The table below lists the density, bulk modulus, formation energy and shear modulus of 15 crystals that contain cadmium, all calculated with PET-OMat-S in UPET. Whether every one of these crystals can be made is a question such calculations leave open. Some exist only on paper.

```
crystal        structure  density (g/cm³)  bulk modulus (GPa)  formation energy (eV/atom)  shear modulus (GPa)
Ti3CdC             Pm-3m             5.83               140.7                     −0.4801                 97.8
Cd3Cu7Ag2          P-4m2             9.17               101.2                      0.0722                 29.1
Cd3Ni4Ge3           P2/m             8.16                99.9                     −0.1191                 40.4
HfZnCd              Imma            10.41                99.3                     −0.0123                 49.8
Cr2CdSe4          spinel             5.51                65.9                     −0.5656                 23.8
Al2CdSe4          spinel             4.86                64.1                     −0.7645                 25.7
Zn2CdHgS4             P1             5.12                58.7                     −0.5824                 23.6
Zn3Cd3SeS5          P3m1             4.51                56.9                     −0.6935                 23.0
Zn3Cd3TeSe3S2         Cm             5.06                49.0                     −0.6153                 20.3
Cd2Hg6Se3S5         P3m1             6.72                46.5                     −0.2595                 16.0
MgZnCd2Se4            Cm             4.75                46.4                     −0.7883                 17.9
Mg3CdGe2           Pn-3m             4.06                44.1                     −0.1772                 25.2
CaCdSeS             Pmm2             3.56                40.8                     −1.2106                  8.4
MgZnCd2Te4           I-4             5.03                35.8                     −0.5665                 14.8
Cd4HgTe5             I-4             5.86                33.8                     −0.3994                 12.7
```

Between CaCdSeS, at 8.4 GPa, and Ti3CdC, at 97.8 GPa, lie the shear moduli of all the other crystals. Crystals with a higher shear modulus mostly have a higher bulk modulus as well. With a shear modulus of 25.2 GPa, Mg3CdGe2 outranks Zn3Cd3SeS5 at 23.0 GPa. Its bulk modulus, however, comes out lower: 44.1 GPa for Mg3CdGe2 against 56.9 GPa for Zn3Cd3SeS5. HfZnCd and Cd3Cu7Ag2 break the pattern too. HfZnCd has the higher shear modulus, 49.8 GPa against 29.1 GPa, yet its bulk modulus of 99.3 GPa is lower than the 101.2 GPa of Cd3Cu7Ag2.